The table lists Fermi velocity and density of states near the Fermi level for 9 crystals that contain carbon, calculated with PBE in CP2K. Before these calculations, each structure was relaxed with PBEsol.

```
crystal	mean Fermi velocity (×10⁵ m/s)	DOS within 0.2 eV of the Fermi level (states/eV per atom)
Ta2AlC (R-3m)	4.13	0.649
TaWC2 (Imm2)	3.33	0.568
TiCrC2 (R-3m)	2.80	0.495
ZrVC2 (P4/mmm)	4.08	0.471
TaNbC2 (P-3m1)	4.38	0.430
Ta2CS (R-3m)	5.75	0.323
TiWC2 (R-3m)	6.10	0.310
HfTiCN (P4/mmm)	6.88	0.282
ZrHfSiC (P4/mmm)	4.33	0.185
```

As density of states near the Fermi level rises, Fermi velocity mostly falls. Compare Ta2AlC with TiCrC2. With 0.649 states/eV per atom, Ta2AlC has the higher density of states near the Fermi level (against 0.495 states/eV per atom), yet its Fermi velocity of 4.13 ×10⁵ m/s is higher than the 2.80 ×10⁵ m/s of TiCrC2. Density of states near the Fermi level ranges from 0.185 states/eV per atom for ZrHfSiC to 0.649 states/eV per atom for Ta2AlC.